# Calculated mean nearest-neighbour distance and density for crystals that contain tellurium

This entry records mean nearest-neighbour distance and density of 11 crystals that contain tellurium. The values were calculated with LDA, using VASP. The mean atomic mass was not calculated but followed from the formula. Some of the crystals considered exist only on paper, and calculations of this kind do not show which of them can be made.

| crystal | structure | mean nearest-neighbour distance (Å) | density (g/cm³) | mean atomic mass (u) |
|---|---|---|---|---|
| TaTe2 | Pa-3 | 2.774 | 9.42 | 145 |
| PtTe2 | Fd-3m | 2.663 | 8.99 | 150 |
| GePbTeC | R3m | 2.275 | 8.38 | 105 |
| GaAgTe2 | P3m1 | 2.614 | 6.09 | 108 |
| CdHg5Te3S3 | P3m1 | 2.609 | 7.61 | 133 |
| TeSe | P2 | 2.607 | 6.28 | 103 |
| MoTe3O12 | Cmmm | 1.878 | 5.22 | 42 |
| MgHg4Te5 | Imm2 | 2.780 | 7.28 | 146 |
| GaInAg2Te4 | Aem2 | 2.657 | 6.17 | 114 |
| Ge2TeS | Pm | 2.562 | 5.40 | 76 |
| HgCdTe2 | P-4m2 | 2.786 | 7.06 | 142 |

Of the crystals listed, HgCdTe2 had the largest mean nearest-neighbour distance, 2.786 Å, and MoTe3O12 the smallest mean nearest-neighbour distance, 1.878 Å. On the whole, a larger mean nearest-neighbour distance went with a higher mean atomic mass in this table. The comparison of HgCdTe2 with PtTe2 ran the other way. With 2.786 Å against 2.663 Å, HgCdTe2 had the larger mean nearest-neighbour distance, yet its mean atomic mass of 142 u was lower than the 150 u of PtTe2.